Results for point defects in crystals that contain carbon: maximum gap near the Fermi level and change in volume per atom

Calculations with PBEsol in VASP 6.6.1 provide the maximum gap near the Fermi level and change in volume per atom of 10 point defects in crystals that contain carbon, which are set out in the table below.

```
crystal  crystal structure                                                              defect  max. gap near the Fermi level (eV)  change in volume (%)
C                  diamond  B-doped, +0.5% biaxial strain in the (111) plane, cell of 32 atoms                               3.853                   0.3
CaCO3                 R-3c                                                            16.7% Cu                               3.470                  −4.9
SiSnC2                P3m1                                          Ga-doped, cell of 32 atoms                               1.259                   0.9
Si4SnC5                R3m                                           B-doped, cell of 30 atoms                               1.226                   1.2
SiSn5C6               P31m                                           N-doped, cell of 36 atoms                               1.102                   0.3
Si7SnC8                R3m                                                             4.17% B                               0.865                   0.7
TiSiC2                P3m1                                          Nb-doped, cell of 36 atoms                               0.623                   0.6
Mg3TeC               Pm-3m                                          Bi-doped, cell of 40 atoms                               0.601                   0.2
ZrC                 P6_3mc                                          Al-doped, cell of 36 atoms                               0.593                  −1.2
SiC                 P6_3mc                                                            4.17% As                               0.287                   3.1
```

For the crystals considered here, knowing the maximum gap near the Fermi level says little about the change in volume per atom, as no consistent relation between them can be seen. Of all the crystals listed, SiC with 4.17% As shows the largest change in volume per atom (3.1 %), while the smallest change in volume per atom belongs to CaCO3 with 16.7% Cu (−4.9 %).